Calculations with the unnamed code at the r2SCAN level yielded the mean nearest-neighbour distance and density of states near the Fermi level reported below for 14 crystals that contain oxygen. Unlike the other columns, the mean atomic mass was obtained from the formula rather than from the calculations.

```
crystal    structure  mean atomic mass (u)  mean nearest-neighbour distance (Å)  DOS within 0.2 eV of the Fermi level (states/eV per atom)
NaWO2           R-3m                  59.7                                 2.18                                                       0.21
Sc3InO         Pm-3m                  53.1                                 2.40                                                       0.65
SrCo2O3         Cmmm                  42.2                                 1.99                                                       0.41
Ca2LiRuO6       I4/m                  28.4                                 1.99                                                       0.32
La2PO2        I4/mmm                  68.2                                 2.58                                                       0.25
BaNb3O6          R3m                  51.2                                 2.13                                                       0.32
Zr2Hf2O       P4/mmm                 111.1                                 2.44                                                       0.65
PrO2        fluorite                  57.6                                 2.34                                                       1.58
ZrRuPb2O6      Fm-3m                  70.3                                 2.16                                                       0.28
In2CdGeO6      P-6m2                  51.1                                 1.99                                                       0.07
CO2         fluorite                  14.7                                 1.93                                                       0.64
Zn3SnO4       P4/mmm                  47.4                                 2.07                                                       0.08
K2TiTeO6        Amm2                  35.0                                 2.02                                                       0.05
Sr2NbSbO6       Pmm2                  48.6                                 2.04                                                       0.26
```

Among the crystals in the table, PrO2 has the highest density of states near the Fermi level (1.58 states/eV per atom), whereas K2TiTeO6 has the lowest (0.05 states/eV per atom). No systematic connection between the density of states near the Fermi level and the mean nearest-neighbour distance is apparent in these data. The density of states near the Fermi level of Zr2Hf2O (0.65 states/eV per atom) is close to that of CO2 (0.64 states/eV per atom), yet the two differ markedly in mean nearest-neighbour distance, with 2.44 Å against 1.93 Å.